For 11 point defects in crystals that contain sulfur, the maximum atomic spin moment and maximum gap near the Fermi level given here were calculated with r2SCANh, using VASP. All structures used here had first been relaxed with r2SCAN.

```json
[
  {"crystal": "Cr2CdS4", "crystal structure": "spinel", "defect": "Sb-doped, cell of 28 atoms", "max. spin moment of an atom (μB)": 3.3, "max. gap near the Fermi level (eV)": 0.512},
  {"crystal": "Zn2BeS3", "crystal structure": "P3m1", "defect": "25% In", "max. spin moment of an atom (μB)": 0.2, "max. gap near the Fermi level (eV)": 0.674},
  {"crystal": "InAgS2", "crystal structure": "I-42d", "defect": "Pt-doped, cell of 32 atoms", "max. spin moment of an atom (μB)": 0.6, "max. gap near the Fermi level (eV)": 0.739},
  {"crystal": "KBiS2", "crystal structure": "R-3m", "defect": "Bi-on-S antisite, cell of 28 atoms", "max. spin moment of an atom (μB)": 0.4, "max. gap near the Fermi level (eV)": 1.116},
  {"crystal": "Hg3S2Cl2", "crystal structure": "I2_13", "defect": "25% Se", "max. spin moment of an atom (μB)": 0.4, "max. gap near the Fermi level (eV)": 1.314},
  {"crystal": "BeS", "crystal structure": "zinc blende", "defect": "Ge-doped, cell of 54 atoms", "max. spin moment of an atom (μB)": 0.6, "max. gap near the Fermi level (eV)": 1.369},
  {"crystal": "Mg3TeSeS", "crystal structure": "Imm2", "defect": "As-doped, cell of 30 atoms", "max. spin moment of an atom (μB)": 0.3, "max. gap near the Fermi level (eV)": 1.701},
  {"crystal": "Zn2BeCd3S6", "crystal structure": "P3m1", "defect": "Bi-doped, cell of 36 atoms", "max. spin moment of an atom (μB)": 0.3, "max. gap near the Fermi level (eV)": 1.737},
  {"crystal": "Mg2InAgS4", "crystal structure": "I-42m", "defect": "Ga-doped, cell of 40 atoms", "max. spin moment of an atom (μB)": 0.1, "max. gap near the Fermi level (eV)": 2.061},
  {"crystal": "BaS", "crystal structure": "rock salt", "defect": "Ba vacancy, cell of 31 atoms", "max. spin moment of an atom (μB)": 0.2, "max. gap near the Fermi level (eV)": 2.643},
  {"crystal": "Li2S", "crystal structure": "antifluorite", "defect": "Cd-doped, cell of 48 atoms", "max. spin moment of an atom (μB)": 0.2, "max. gap near the Fermi level (eV)": 3.252}
]
```

Where the maximum gap near the Fermi level is larger, the maximum atomic spin moment is mostly smaller. For Ge-doped BeS (maximum gap near the Fermi level 1.369 eV, maximum atomic spin moment 0.6 μB) and Zn2BeS3 with 25% In (maximum gap near the Fermi level 0.674 eV, maximum atomic spin moment 0.2 μB), the tendency fails: the larger maximum gap near the Fermi level belongs to Ge-doped BeS, yet its maximum atomic spin moment is larger. Likewise, Cd-doped Li2S has a larger maximum gap near the Fermi level than Ga-doped Mg2InAgS4 (3.252 eV and 2.061 eV), and yet the maximum atomic spin moment of Cd-doped Li2S, 0.2 μB, is larger than that of Ga-doped Mg2InAgS4, 0.1 μB. The maximum gap near the Fermi level ranges from 0.512 eV for Sb-doped Cr2CdS4 to 3.252 eV for Cd-doped Li2S.